Computed minimum direct gap, density and mean nearest-neighbour distance of crystals of space group C2/c that contain oxygen

The table lists minimum direct gap, density and mean nearest-neighbour distance for 9 crystals of space group C2/c that contain oxygen. All values were calculated with PBE in VASP.

```json
[
  {"crystal": "LaTaO4", "minimum direct gap (eV)": 4.2, "density (g/cm³)": 7.548, "mean nearest-neighbour distance (Å)": 1.997},
  {"crystal": "Li2HfO3", "minimum direct gap (eV)": 4.5, "density (g/cm³)": 6.553, "mean nearest-neighbour distance (Å)": 2.066},
  {"crystal": "Li6Hf2O7", "minimum direct gap (eV)": 4.5, "density (g/cm³)": 5.431, "mean nearest-neighbour distance (Å)": 2.007},
  {"crystal": "Li2TaNbO6", "minimum direct gap (eV)": 3.9, "density (g/cm³)": 5.085, "mean nearest-neighbour distance (Å)": 1.983},
  {"crystal": "V2O5", "minimum direct gap (eV)": 1.4, "density (g/cm³)": 4.065, "mean nearest-neighbour distance (Å)": 1.707},
  {"crystal": "NaGaSi2O6", "minimum direct gap (eV)": 4.2, "density (g/cm³)": 3.724, "mean nearest-neighbour distance (Å)": 1.741},
  {"crystal": "ZrSi2O6", "minimum direct gap (eV)": 5.0, "density (g/cm³)": 3.389, "mean nearest-neighbour distance (Å)": 1.676},
  {"crystal": "TiSi2O6", "minimum direct gap (eV)": 3.4, "density (g/cm³)": 3.059, "mean nearest-neighbour distance (Å)": 1.659},
  {"crystal": "NaMgBO3", "minimum direct gap (eV)": 3.6, "density (g/cm³)": 2.850, "mean nearest-neighbour distance (Å)": 1.696}
]
```

Of all entries, LaTaO4 has the highest density (7.548 g/cm³) and NaMgBO3 the lowest (2.850 g/cm³). Crystals with a higher density mostly have a larger mean nearest-neighbour distance as well.

The trend does not hold for LaTaO4 and Li2HfO3. Although the density of LaTaO4 is higher (7.548 g/cm³ versus 6.553 g/cm³), its mean nearest-neighbour distance is smaller (1.997 Å versus 2.066 Å). Split by whether they contain silicon, the crystals differ in mean density: 3.391 g/cm³ for those 3, 5.255 g/cm³ for the others.